## Calculated mean nearest-neighbour distance and density for crystals of two elements

For 7 crystals of two elements, the mean nearest-neighbour distance and density given below were calculated with mBEEF using VASP.

```json
[
  {"crystal": "MoB (I4_1/amd)", "mean nearest-neighbour distance (Å)": 2.0766, "density (g/cm³)": 8.7},
  {"crystal": "WP (WC type)", "mean nearest-neighbour distance (Å)": 2.4370, "density (g/cm³)": 12.6},
  {"crystal": "GeSn (Pmma)", "mean nearest-neighbour distance (Å)": 2.6033, "density (g/cm³)": 5.5},
  {"crystal": "AlAu2 (I4/mmm)", "mean nearest-neighbour distance (Å)": 2.7106, "density (g/cm³)": 14.7},
  {"crystal": "ZrN (rock salt)", "mean nearest-neighbour distance (Å)": 2.2853, "density (g/cm³)": 7.3},
  {"crystal": "Al5W (P6_322)", "mean nearest-neighbour distance (Å)": 2.7264, "density (g/cm³)": 5.9},
  {"crystal": "Mn2C (I4/mcm)", "mean nearest-neighbour distance (Å)": 2.1191, "density (g/cm³)": 7.6}
]
```

The mean nearest-neighbour distance does not follow the density in any clear way here. Of all entries, Al5W has the largest mean nearest-neighbour distance (2.7264 Å) and MoB has the smallest (2.0766 Å).